## Comparing crystals of two elements by maximum lasting d-shell moment and maximum instantaneous d-shell moment

In this example, w2dynamics and PBEsol+DMFT were used to calculate the maximum lasting d-shell moment and maximum instantaneous d-shell moment for 7 crystals of two elements, and the results are collected in the table below. One detail to keep in mind is that the crystal structures were relaxed with PBEsol before these calculations were made. The calculations assume a paramagnet at 600 K. Unlike the other columns, the mean atomic mass comes from the formula alone, not from the calculations.

| crystal | mean atomic mass (u) | max. lasting moment of a d shell (μB) | max. instantaneous moment of a d shell (μB) |
|---|---|---|---|
| CuO (rock salt) | 40 | 0.921 | 0.96 |
| Ni2Pt (CdI2 type) | 104 | 0.424 | 1.06 |
| CoPt2 (I4/mmm) | 150 | 1.314 | 1.80 |
| Mn3Si (Pm-3n) | 48 | 0.723 | 2.07 |
| Mn3Si (Fm-3m) | 48 | 2.217 | 2.70 |
| FePt (P4/mmm) | 125 | 2.542 | 2.79 |
| MnNi7 (Cmmm) | 58 | 3.387 | 3.58 |

Next, compare maximum instantaneous d-shell moment and maximum lasting d-shell moment. In this table, a larger maximum instantaneous d-shell moment usually goes along with a larger maximum lasting d-shell moment. Looking closely, Ni2Pt and CuO do not fit the pattern. The maximum instantaneous d-shell moment is 1.06 μB for Ni2Pt and 0.96 μB for CuO, while the maximum lasting d-shell moment is 0.424 μB for Ni2Pt and 0.921 μB for CuO, so the maximum lasting d-shell moment of Ni2Pt is smaller. The largest maximum lasting d-shell moment belongs to MnNi7, at 3.387 μB. At the other end sits Ni2Pt, whose maximum lasting d-shell moment of 0.424 μB is the smallest in the table.